We calculated the band gap and maximum atomic spin moment of 8 crystals of space group Pnma with PBE, using the unnamed plane-wave code. The table collects the results. Mean atomic mass comes straight from the formula, not from the calculations.

| crystal | mean atomic mass (u) | band gap (eV) | max. spin moment of an atom (μB) |
|---|---|---|---|
| GdLuO3 | 76.0 | 2.9 | 6.78 |
| LaCrO3 | 47.8 | 0.9 | 2.34 |
| YTiO3 | 37.0 | 0.0 | 0.63 |
| MnB | 32.9 | 0.0 | 1.81 |
| NaMnAsO4 | 31.0 | 0.7 | 4.10 |
| VSeO5 | 30.0 | 0.0 | 0.77 |
| LiFeAsO4 | 28.8 | 0.2 | 3.34 |
| LiMnAsO4 | 28.7 | 0.7 | 4.14 |

Crystals with a larger band gap mostly have a larger maximum atomic spin moment too. Compare LaCrO3 and NaMnAsO4. The band gap of LaCrO3 is larger, 0.9 eV against 0.7 eV, but its maximum atomic spin moment is smaller: 2.34 μB against 4.10 μB.

Calculated with PBE, band gaps are usually below the measured ones. Some of these crystals exist only on paper, and calculations like these do not tell whether all of them can be made.